The maximum gap near the Fermi level and change in volume per atom of 10 point defects in crystals that contain zinc are given in the table. All of them were obtained from calculations with HSE06 in the unnamed code.

\begin{tabular}{lrrrr}
\hline
crystal & crystal structure & defect & max. gap near the Fermi level (eV) & change in volume (\%) \\
\hline
ZnCu2SiSe4 & Pmn2\_1 & Sb-doped, cell of 32 atoms & 0.6 & 2.920 \\
Zn2GeSnAs4 & I-4 & Pb-doped, cell of 40 atoms & 0.7 & 0.495 \\
Zn3N2 & Ia-3 & Li-doped, cell of 40 atoms & 1.0 & -0.620 \\
ZnS & P6\_3mc & 25\% Sn & 1.2 & 13.584 \\
ZnSe & wurtzite & Sn-doped, cell of 36 atoms & 1.2 & 2.918 \\
ZnCd5Se2S4 & Cm & Cl-doped, cell of 24 atoms & 1.7 & 2.698 \\
InGaZnO4 & R3m & Li-doped, cell of 49 atoms & 2.3 & -0.015 \\
Zn5Be2Se3S4 & R3m & I-doped, cell of 42 atoms & 2.4 & 1.313 \\
BaZn2O3 & Immm & 10\% In & 2.7 & 3.068 \\
Zn2PN3 & Cmc2\_1 & 8.33\% Sb & 3.7 & 1.853 \\
\hline
\end{tabular}

Of the crystals in the table, ZnS with 25% Sn has the largest change in volume per atom (13.584 %) and Li-doped Zn3N2 the smallest change in volume per atom (-0.620 %). The change in volume per atom does not follow the maximum gap near the Fermi level in any obvious way in this set.